### Minimum optical phonon frequency, effective hole mass and maximum zone-centre phonon frequency without LO shift of crystals that contain indium

For 9 crystals that contain indium, the minimum optical phonon frequency, effective hole mass and maximum zone-centre phonon frequency without LO shift were calculated with r2SCAN. The calculations were run in VASP, and the results are collected in the table below.

| crystal | structure | min. optical phonon at Γ (cm⁻¹) | hole mass (mₑ) | max. phonon at Γ, no LO shift (cm⁻¹) |
|---|---|---|---|---|
| In3SbP2 | I-4m2 | 46.18 | 0.08 | 305.86 |
| AlGaIn2As4 | P-42m | 56.10 | 0.12 | 338.92 |
| GaInP2 | P-4m2 | 82.20 | 0.20 | 345.54 |
| Al3In2As3P2 | R3m | 42.04 | 0.27 | 434.97 |
| GaIn3N4 | Pm | 86.22 | 0.14 | 624.14 |
| InCu7O4 | C2/m | 45.60 | 1.49 | 659.24 |
| InAlN2 | Pmc2_1 | 98.54 | 0.59 | 728.11 |
| AlGaInN3 | P3m1 | 96.44 | 0.70 | 764.14 |
| ScIn2BN4 | P3m1 | -362.23 | 0.47 | 1150.67 |

A larger effective hole mass usually goes together with a higher maximum zone-centre phonon frequency without LO shift in this table. The tendency does not hold for InCu7O4 and ScIn2BN4. Of the two, InCu7O4 has the larger effective hole mass, at 1.49 mₑ compared with 0.47 mₑ. Its maximum zone-centre phonon frequency without LO shift, however, is lower: 659.24 cm⁻¹ compared with 1150.67 cm⁻¹.

A mean maximum zone-centre phonon frequency without LO shift of 816.76 cm⁻¹ is found for the 4 crystals that contain nitrogen. The rest of the table gives a mean of 416.91 cm⁻¹. The maximum zone-centre phonon frequency without LO shift ranges from 305.86 cm⁻¹ for In3SbP2 to 1150.67 cm⁻¹ for ScIn2BN4. Negative entries in the phonon table are to be read as imaginary frequencies. An imaginary frequency means that the structure cannot remain stable in this form.